**Calculated band gaps for crystals of space group I2_12_12_1**

For 8 crystals of space group I2_12_12_1, we calculated the band gaps with HSE06, using VASP 6.6.1. The results are given below. The geometries entering these calculations had been relaxed with r2SCAN. The mean atomic mass follows from the formula alone and does not depend on the calculations.

```json
[
  {"crystal": "LaTiNO2", "band gap (eV)": 2.3, "mean atomic mass (u)": 46.6},
  {"crystal": "LaGeNO2", "band gap (eV)": 1.1, "mean atomic mass (u)": 51.5},
  {"crystal": "LaZrNO2", "band gap (eV)": 3.3, "mean atomic mass (u)": 55.2},
  {"crystal": "InCuSeS", "band gap (eV)": 1.0, "mean atomic mass (u)": 72.3},
  {"crystal": "LaHfNO2", "band gap (eV)": 3.5, "mean atomic mass (u)": 72.7},
  {"crystal": "MgGeSbAs", "band gap (eV)": 1.0, "mean atomic mass (u)": 73.4},
  {"crystal": "CdSiSbAs", "band gap (eV)": 0.8, "mean atomic mass (u)": 84.3},
  {"crystal": "ZnPbSbAs", "band gap (eV)": 0.0, "mean atomic mass (u)": 117.3}
]
```

The mean atomic mass mostly decreases as the band gap increases. LaHfNO2 departs from this trend. Its band gap is larger than that of LaGeNO2 (3.5 eV against 1.1 eV), yet its mean atomic mass is higher (72.7 u against 51.5 u). For the 4 crystals that contain lanthanum, the mean band gap is 2.5 eV. The remaining crystals average 0.7 eV. LaHfNO2 has the largest band gap in the table, and ZnPbSbAs has the smallest band gap. Along the series LaTiNO2 2.3 eV, LaZrNO2 3.3 eV, LaHfNO2 3.5 eV, each step down the group raises the band gap.